How crystals of space group C222_1 compare: formation energy and minimum direct gap

Below are calculated formation energy and minimum direct gap for 11 crystals of space group C222_1. The calculations used PBEsol and ran in SIESTA. The mean atomic mass is bookkeeping. It follows from the formula of each crystal.

| crystal | formation energy (eV/atom) | mean atomic mass (u) | minimum direct gap (eV) |
|---|---|---|---|
| Ga2InP3 | -0.315 | 57.9 | 1.331 |
| Ga2InN3 | -0.521 | 49.4 | 0.865 |
| LaN3O9 | -0.752 | 25.0 | 0.621 |
| LaSb3O9 | -1.353 | 49.9 | 1.668 |
| LaAs3O9 | -1.479 | 39.1 | 2.920 |
| LaP3O9 | -2.446 | 28.9 | 4.885 |
| TaAl3O7 | -2.705 | 34.0 | 2.906 |
| Sc3TaO7 | -3.477 | 38.9 | 3.488 |
| La3TaO7 | -3.524 | 64.5 | 3.724 |
| Lu3TaO7 | -3.534 | 74.4 | 3.356 |
| Y3TaO7 | -3.615 | 50.9 | 3.722 |

The formation energy and the minimum direct gap tend to move in opposite directions. Where the formation energy is higher, the minimum direct gap is usually smaller. LaP3O9 and Lu3TaO7 go against the trend. The formation energy is -2.446 eV/atom for LaP3O9 and -3.534 eV/atom for Lu3TaO7. But the minimum direct gap is 4.885 eV for LaP3O9 and 3.356 eV for Lu3TaO7, so it is larger for LaP3O9. Going down a group gives no clear trend in the formation energy here: LaN3O9 -0.752 eV/atom, LaP3O9 -2.446 eV/atom, LaAs3O9 -1.479 eV/atom, LaSb3O9 -1.353 eV/atom.